## Exercise: elastic constant C12, elastic constant C33 and elastic constant C44 across crystals of space group R-3m

Using SIESTA 5.4.2 with LDA, elastic constant C12, elastic constant C33 and elastic constant C44 were computed for 13 crystals of space group R-3m, and these values make up the table below.

| crystal | C12 (GPa) | C33 (GPa) | C44 (GPa) |
|---|---|---|---|
| Bi2Se3 | 30.0 | 64.84 | 40.28 |
| MgI2 | 15.8 | 29.75 | 7.21 |
| MgBr2 | 18.6 | 30.42 | 6.74 |
| Ti3Pb2S2 | 39.4 | 119.16 | 28.60 |
| HgSnS2 | 68.0 | 105.53 | 12.56 |
| ZrPbN2 | 87.7 | 340.24 | 91.09 |
| SnC | 61.2 | 272.71 | 23.85 |
| NbInS4 | 54.8 | 118.63 | 25.57 |
| Ge2SeS | 29.2 | 116.57 | 77.46 |
| Sc2Te3 | 20.6 | 64.09 | 20.19 |
| LiAgH2 | 64.6 | 129.89 | 33.37 |
| BaZrN2 | 82.8 | 363.90 | 88.64 |
| LiIn3O2 | 56.4 | 76.36 | 3.72 |

Next, set elastic constant C33 against elastic constant C12. On the whole, the crystals with a higher elastic constant C33 are those with a higher elastic constant C12. Against the tendency, Ti3Pb2S2 combines a higher elastic constant C33 than HgSnS2 (119.16 GPa against 105.53 GPa) with an elastic constant C12 that is lower (39.4 GPa against 68.0 GPa).

Ge2SeS and LiIn3O2 do not follow the tendency either. Here Ge2SeS has the higher elastic constant C33, at 116.57 GPa against 76.36 GPa for LiIn3O2, while its elastic constant C12 is lower, with 29.2 GPa against 56.4 GPa. The elastic constant C12 ranges from 15.8 GPa for MgI2 up to 87.7 GPa for ZrPbN2.